# Computed formation energy, effective hole mass and band gap of crystals that contain zirconium

Listed here are 7 crystals that contain zirconium together with their formation energy, effective hole mass and band gap, each obtained from a PBEsol calculation in Quantum ESPRESSO.

```json
[
  {"crystal": "Zr2SiGeO8", "structure": "I-4m2", "formation energy (eV/atom)": -2.94, "hole mass (mₑ)": 2.714, "band gap (eV)": 4.690},
  {"crystal": "ZrHf2SnO8", "structure": "Pmmm", "formation energy (eV/atom)": -3.07, "hole mass (mₑ)": 1.836, "band gap (eV)": 2.377},
  {"crystal": "KLaZr2O6", "structure": "I-42m", "formation energy (eV/atom)": -3.27, "hole mass (mₑ)": 1.291, "band gap (eV)": 3.731},
  {"crystal": "CaSc2ZrO6", "structure": "P2_1/c", "formation energy (eV/atom)": -3.33, "hole mass (mₑ)": 1.151, "band gap (eV)": 3.247},
  {"crystal": "BaZrHfPbO6", "structure": "I-4", "formation energy (eV/atom)": -3.01, "hole mass (mₑ)": 1.144, "band gap (eV)": 3.320},
  {"crystal": "ZrWBi2O8", "structure": "C2", "formation energy (eV/atom)": -2.14, "hole mass (mₑ)": 0.691, "band gap (eV)": 2.044},
  {"crystal": "Zr3Si3N8", "structure": "R-3m", "formation energy (eV/atom)": -1.14, "hole mass (mₑ)": 0.631, "band gap (eV)": 0.966}
]
```

As a rule, though with exceptions, a crystal whose band gap is larger also has a larger effective hole mass. Compare BaZrHfPbO6 with ZrHf2SnO8. The former has the larger band gap, 3.320 eV against 2.377 eV, but its effective hole mass is smaller, 1.144 mₑ against 1.836 mₑ. The largest band gap in the set belongs to Zr2SiGeO8 (4.690 eV), and the smallest belongs to Zr3Si3N8 (0.966 eV).